# Calculated minimum direct gaps for crystals of three elements

The table gives calculated values of the minimum direct gaps for 6 crystals of three elements. The calculations were done in SIESTA 5.4.2 with BLYP+D3. For the relaxation of the crystal structures, PBE was used, a different method from the one behind these values. The mean atomic mass does not come from the calculations, since it is fixed by the chemical formula.

| crystal | minimum direct gap (eV) | mean atomic mass (u) |
|---|---|---|
| In2SeS (Pmn2_1) | 1.46 | 85.2 |
| ZnIn2O4 (spinel) | 1.23 | 51.3 |
| SiGe5N8 (Pm) | 2.23 | 35.9 |
| Al4GaP5 (I-4m2) | 1.88 | 33.3 |
| Mg2Zn3O5 (R3m) | 1.50 | 32.5 |
| Si2N2O (Cmc2_1) | 5.09 | 20.0 |

Crystals with a larger minimum direct gap mostly have a lower mean atomic mass, although this is a tendency and not a strict rule. An exception is SiGe5N8: its minimum direct gap is larger than that of Mg2Zn3O5 (2.23 eV against 1.50 eV), yet its mean atomic mass is higher (35.9 u against 32.5 u).